### Band gaps of crystals of space group C2/m

The table lists band gaps for 10 crystals of space group C2/m, calculated with HSE06@PBE in GPAW. The geometries were taken from an earlier relaxation with PBEsol. The mean atomic mass needs no calculation, since the formula already fixes it.

| crystal | band gap (eV) | mean atomic mass (u) |
|---|---|---|
| Na6I5Cl | 4.5 | 67.3 |
| LaAgW2O8 | 4.7 | 61.9 |
| La4Y2O9 | 5.6 | 58.5 |
| TaAlN2O | 2.7 | 50.4 |
| SiGe | 1.1 | 50.4 |
| Ca3PbO4 | 3.5 | 48.9 |
| RbK5Cl6 | 6.5 | 41.1 |
| Ca2As2O7 | 5.4 | 31.1 |
| MgS2 | 2.1 | 29.5 |
| Li3Al2GaO6 | 7.0 | 20.0 |

The largest band gap in the table belongs to Li3Al2GaO6, at 7.0 eV. At the other end is SiGe, with 1.1 eV. We see no clear relation between the band gap and the mean atomic mass here.